### Calculated defect formation energy, density of states near the Fermi level and maximum shift of a host atom of hydrogen interstitials

For 13 hydrogen interstitials, I calculated the defect formation energy, density of states near the Fermi level and maximum shift of a host atom with r2SCAN, using the unnamed plane-wave code. The values are collected below.

```json
[
  {"crystal": "IrBiO4", "crystal structure": "C2/c", "defect": "H interstitial, cell of 37 atoms", "defect formation energy (eV)": -0.932, "DOS within 0.4 eV of the Fermi level (states/eV per atom)": 0.5, "max. shift of a host atom (Å)": 0.4},
  {"crystal": "W5Mo2C7", "crystal structure": "Cm", "defect": "H interstitial, cell of 43 atoms", "defect formation energy (eV)": 0.622, "DOS within 0.4 eV of the Fermi level (states/eV per atom)": 0.1, "max. shift of a host atom (Å)": 0.1},
  {"crystal": "Re2C", "crystal structure": "P6_3/mmc", "defect": "H interstitial, cell of 25 atoms", "defect formation energy (eV)": 0.653, "DOS within 0.4 eV of the Fermi level (states/eV per atom)": 0.2, "max. shift of a host atom (Å)": 0.0},
  {"crystal": "CaTl", "crystal structure": "CsCl type", "defect": "H interstitial, cell of 33 atoms", "defect formation energy (eV)": 0.298, "DOS within 0.4 eV of the Fermi level (states/eV per atom)": 0.4, "max. shift of a host atom (Å)": 0.3},
  {"crystal": "Ni8Ge", "crystal structure": "I4/mmm", "defect": "H interstitial, cell of 28 atoms", "defect formation energy (eV)": 0.056, "DOS within 0.4 eV of the Fermi level (states/eV per atom)": 1.0, "max. shift of a host atom (Å)": 0.0},
  {"crystal": "Mo3B2", "crystal structure": "P4/mbm", "defect": "H interstitial, cell of 31 atoms", "defect formation energy (eV)": 0.995, "DOS within 0.4 eV of the Fermi level (states/eV per atom)": 0.5, "max. shift of a host atom (Å)": 0.1},
  {"crystal": "HfTi7Si8", "crystal structure": "Pm", "defect": "H interstitial, cell of 33 atoms", "defect formation energy (eV)": 0.215, "DOS within 0.4 eV of the Fermi level (states/eV per atom)": 0.4, "max. shift of a host atom (Å)": 0.1},
  {"crystal": "Ni", "crystal structure": "R-3m", "defect": "H interstitial, cell of 28 atoms", "defect formation energy (eV)": 0.198, "DOS within 0.4 eV of the Fermi level (states/eV per atom)": 1.2, "max. shift of a host atom (Å)": 0.0},
  {"crystal": "W3MoSi8", "crystal structure": "C2/m", "defect": "H interstitial, cell of 37 atoms", "defect formation energy (eV)": 1.548, "DOS within 0.4 eV of the Fermi level (states/eV per atom)": 0.1, "max. shift of a host atom (Å)": 0.1},
  {"crystal": "LiHg3", "crystal structure": "P6_3/mmc", "defect": "H interstitial, +1.2% biaxial strain in the (0001) plane, cell of 25 atoms", "defect formation energy (eV)": 1.460, "DOS within 0.4 eV of the Fermi level (states/eV per atom)": 0.3, "max. shift of a host atom (Å)": 0.1},
  {"crystal": "CaZnNiP2", "crystal structure": "I-4m2", "defect": "H interstitial, cell of 26 atoms", "defect formation energy (eV)": 0.756, "DOS within 0.4 eV of the Fermi level (states/eV per atom)": 0.4, "max. shift of a host atom (Å)": 0.3},
  {"crystal": "Zr3AlIn2", "crystal structure": "P4/mmm", "defect": "H interstitial, cell of 25 atoms", "defect formation energy (eV)": -0.078, "DOS within 0.4 eV of the Fermi level (states/eV per atom)": 0.6, "max. shift of a host atom (Å)": 0.1},
  {"crystal": "Zr2NbMoN4", "crystal structure": "Pmm2", "defect": "H interstitial, cell of 33 atoms", "defect formation energy (eV)": 0.547, "DOS within 0.4 eV of the Fermi level (states/eV per atom)": 0.3, "max. shift of a host atom (Å)": 0.1}
]
```

The defect formation energy and the density of states near the Fermi level broadly move in opposite directions. Crystals with a higher defect formation energy mostly have a lower density of states near the Fermi level. This does not hold for the H interstitial in Mo3B2 and the H interstitial in Zr2NbMoN4. Although the defect formation energy of the H interstitial in Mo3B2 is higher (0.995 eV compared with 0.547 eV), its density of states near the Fermi level is higher (0.5 states/eV per atom compared with 0.3 states/eV per atom).

The defect energies are for neutral defects, with atoms exchanged against the pure elements.